## Crystals of space group I4/mcm: mean nearest-neighbour distance and density

We calculated the mean nearest-neighbour distance and density of 15 crystals of space group I4/mcm with CHGNet 0.3.0. The runs were done in the chgnet package. The table shows the results. The mean atomic mass comes from the formula, not from the calculations.

| crystal | mean nearest-neighbour distance (Å) | density (g/cm³) | mean atomic mass (u) |
|---|---|---|---|
| CaTiO3 | 2.061 | 3.920 | 27.2 |
| MgZrO3 | 2.130 | 4.254 | 32.7 |
| SrZrO3 | 2.219 | 5.238 | 45.4 |
| Zr2Al | 2.855 | 5.500 | 69.8 |
| AlTlH4 | 1.897 | 5.567 | 39.2 |
| Zr2Ga | 2.848 | 6.759 | 84.1 |
| EuTiO3 | 2.096 | 6.806 | 49.6 |
| La3In4Ge | 3.045 | 6.853 | 118.6 |
| Zr2Ni | 2.737 | 7.161 | 80.4 |
| MnFe4B2P | 2.080 | 7.191 | 41.4 |
| PbZrO3 | 2.229 | 7.900 | 69.3 |
| CoGe2 | 2.508 | 7.913 | 68.1 |
| CrSb2 | 2.790 | 8.191 | 98.5 |
| FeSn2 | 2.755 | 8.375 | 97.8 |
| RuPbO3 | 2.126 | 9.368 | 71.3 |

The mean nearest-neighbour distance is largest for La3In4Ge (3.045 Å) and smallest for AlTlH4 (1.897 Å). Crystals with a higher mean atomic mass mostly have a larger mean nearest-neighbour distance. One exception is FeSn2. It has a higher mean atomic mass than Zr2Al (97.8 u against 69.8 u), but a smaller mean nearest-neighbour distance (2.755 Å against 2.855 Å). The trend likewise fails for RuPbO3 and CoGe2. With 71.3 u, RuPbO3 has a higher mean atomic mass than CoGe2 at 68.1 u. But RuPbO3 has a smaller mean nearest-neighbour distance: 2.126 Å against 2.508 Å. Zr2Al and PbZrO3 have nearly the same mean atomic mass, 69.8 u and 69.3 u. Their mean nearest-neighbour distance differs clearly: 2.855 Å against 2.229 Å.